### Debye temperature, elastic constant C44 and Young's modulus of crystals that contain titanium

We calculated the Debye temperature, elastic constant C44 and Young's modulus of 12 crystals that contain titanium with MACE-MPA-0 in MACE. The table gives the values.

```
crystal,elastic Debye temperature (K),C44 (GPa),Young's modulus (GPa)
ZrTi3N4 (Pm-3m),728.1,106.44,339.6
HfTi2CN2 (P3m1),692.5,185.27,432.1
NaLaTi2O6 (Fm-3m),661.7,96.03,260.7
TiAlFeCo (F-43m),598.5,125.95,280.4
Zr2TiMo2N5 (R-3m),525.7,143.44,242.6
HfTiCrN3 (I4mm),517.1,68.90,258.3
Ca2TiReO6 (Fm-3m),511.9,49.20,186.0
TiRu2W (P4/mmm),428.7,122.90,320.4
Ti5Cu3 (P4/mmm),376.8,79.45,123.1
TiPt3 (Cu3Au type),342.3,129.73,292.4
Ti6GaPb (Pm-3),315.9,36.70,107.6
HfTiPb2O6 (Fm-3m),304.5,23.79,117.0
```

On the whole, the elastic constant C44 was higher where the Young's modulus was higher, although the tendency was not strict. The tendency did not hold for ZrTi3N4 and Zr2TiMo2N5. Although the Young's modulus of ZrTi3N4 was higher (339.6 GPa, compared with 242.6 GPa), its elastic constant C44 came out lower (106.44 GPa, compared with 143.44 GPa). A mean Young's modulus of 318.2 GPa was found for the 4 crystals that contain nitrogen, and one of 210.9 GPa for all others.